### Calculated volume per atom, band gap and density for crystals of space group Fd-3m

The table below lists volume per atom, band gap and density for 10 crystals of space group Fd-3m. These are calculated values, obtained with PBE using Quantum ESPRESSO.

```
crystal	volume per atom (Å³)	band gap (eV)	density (g/cm³)
LiAl	16.003	0.0	1.76
Sc2Ti2O7	10.923	2.3	4.11
AgReS4	26.646	1.3	4.39
CsAlO2	17.311	4.3	4.60
Y2Ti2O7	11.920	2.8	4.88
Fe3O4	10.592	0.0	5.19
La2Ti2O7	13.115	2.9	5.59
NaBiSe2	27.486	1.4	5.89
Nb2CN	11.093	0.0	7.93
Ta2Pb2O7	14.356	1.7	9.34
```

The band gap increases step by step along Sc2Ti2O7 2.3 eV, Y2Ti2O7 2.8 eV, La2Ti2O7 2.9 eV, where one element goes down the group. For these crystals, knowing the band gap does not help much in guessing the volume per atom.

Measured band gaps are usually larger than the ones PBE gives.